In the unnamed code, with PBE, the net spin moment per atom and lattice parameter a were calculated for 8 crystals of the CsCl type, and the table reports the results. Mean atomic masses in the table follow directly from the formulas and are not results of the calculations.

\begin{tabular}{lrrr}
\hline
crystal & mean atomic mass (u) & net moment per atom (μB) & a (Å) \\
\hline
MnNi & 56.8 & 2.178 & 2.9171 \\
CoCu & 61.2 & 0.746 & 2.8382 \\
NbCo & 75.9 & 0.880 & 3.0837 \\
CoMo & 77.4 & 1.064 & 3.0027 \\
FeRu & 78.5 & 1.485 & 2.9571 \\
TmMg & 96.6 & 0.624 & 3.8640 \\
TmCd & 140.7 & 0.652 & 3.7824 \\
TmHg & 184.8 & 0.651 & 3.7496 \\
\hline
\end{tabular}

The net spin moment per atom and the lattice parameter a tend to move in opposite directions: crystals with a larger net spin moment per atom mostly show a smaller lattice parameter a. Compare CoMo and CoCu. Although the net spin moment per atom of CoMo is larger (1.064 μB against 0.746 μB), its lattice parameter a (3.0027 Å) is larger than the 2.8382 Å of CoCu.